**Exercise on platinum-doped crystals: density of states near the Fermi level and change in volume per atom**

The table below lists the density of states near the Fermi level and change in volume per atom of 7 platinum-doped crystals, all calculated with PBEsol in the unnamed plane-wave code.

| crystal | crystal structure | defect | DOS within 0.4 eV of the Fermi level (states/eV per atom) | change in volume (%) |
|---|---|---|---|---|
| Ni3Si | Cu3Au type | Pt-doped, cell of 32 atoms | 0.62 | 1.8 |
| In3Ni2 | P-3m1 | Pt-doped, cell of 30 atoms | 0.34 | 1.4 |
| NbN | NiAs type | Pt-doped, cell of 36 atoms | 0.26 | 0.7 |
| AlNi | CsCl type | Pt-doped, cell of 32 atoms | 0.45 | 0.7 |
| IrRu | Cm | Pt-doped, cell of 30 atoms | 0.95 | 0.4 |
| Cr3Ir | Pm-3n | Pt-doped, cell of 32 atoms | 1.35 | 0.2 |
| Nb | bcc | Pt-doped, cell of 32 atoms | 1.27 | −0.8 |

The change in volume per atom ranges from −0.8 % for Pt-doped Nb to 1.8 % for Pt-doped Ni3Si. Compare the density of states near the Fermi level with the change in volume per atom: where the first is higher, the second is usually smaller.

The tendency does not hold for Pt-doped Ni3Si and Pt-doped NbN. The density of states near the Fermi level of Pt-doped Ni3Si is higher, 0.62 states/eV per atom against 0.26 states/eV per atom, but its change in volume per atom, 1.8 %, is larger than that of Pt-doped NbN, 0.7 %. The 3 crystals that contain nickel have a mean change in volume per atom of 1.3 %, the others one of 0.1 %.